We calculated the surface energy, electron affinity, mean nearest-neighbour distance and band gap of 14 films that contain indium with PBE, using VASP, and collected the results in the table.

| crystal | crystal structure | film | surface energy (J/m²) | electron affinity (eV) | mean nearest-neighbour distance (Å) | band gap (eV) |
|---|---|---|---|---|---|---|
| In2Se3(0001) | R-3c | 9.4 Å | -0.01 | 5.094 | 2.753 | 1.12 |
| Al2InSb3(11-20) | P3m1 | 9.0 Å | 0.43 | 3.936 | 2.714 | 0.84 |
| InAuTe2(11-20) | P3m1 | 4.6 Å | 0.09 | 3.771 | 2.696 | 1.60 |
| SrIn2P2(11-20) | P6_3/mmc | 8.3 Å | 0.69 | 3.210 | 2.628 | 0.42 |
| In5SbAs2P2(100) | Imm2 | 8.7 Å | 0.44 | 4.016 | 2.621 | 0.93 |
| InCuTe2(110) | I-42d | 6.7 Å | 0.27 | 4.301 | 2.611 | 0.54 |
| AlInSbAs(11-20) | R3m | 3.9 Å | 0.19 | 3.865 | 2.553 | 1.09 |
| GaIn2As3(100) | Imm2 | 8.5 Å | 0.45 | 4.049 | 2.545 | 0.86 |
| AlIn4SbP4(010) | Cm | 8.4 Å | 0.52 | 3.877 | 2.513 | 1.26 |
| AlGaInAs3(11-20) | P3m1 | 6.2 Å | 0.56 | 4.665 | 2.504 | 0.45 |
| ScInN2(010) | Pmmn | 4.6 Å | 0.86 | 2.968 | 2.224 | 1.16 |
| Sc5InN6(010) | Cmmm | 13.7 Å | 1.14 | 3.544 | 2.218 | 0.37 |
| InCuO2(11-20) | R-3m | 5.0 Å | 0.86 | 4.365 | 1.907 | 0.33 |
| GaInCu2O4(11-20) | P-3m1 | 6.4 Å | 0.60 | 4.421 | 1.889 | 0.49 |

Among these crystals, In2Se3(0001) has the lowest surface energy (-0.01 J/m²) and Sc5InN6(010) the highest (1.14 J/m²). Compare the surface energy and mean nearest-neighbour distance columns: a higher surface energy tends to go with a smaller mean nearest-neighbour distance. Not every pair follows this. For SrIn2P2(11-20) and GaIn2As3(100) the surface energy is 0.69 J/m² and 0.45 J/m², and the mean nearest-neighbour distance is 2.628 Å and 2.545 Å, so SrIn2P2(11-20) has the higher surface energy but the larger mean nearest-neighbour distance.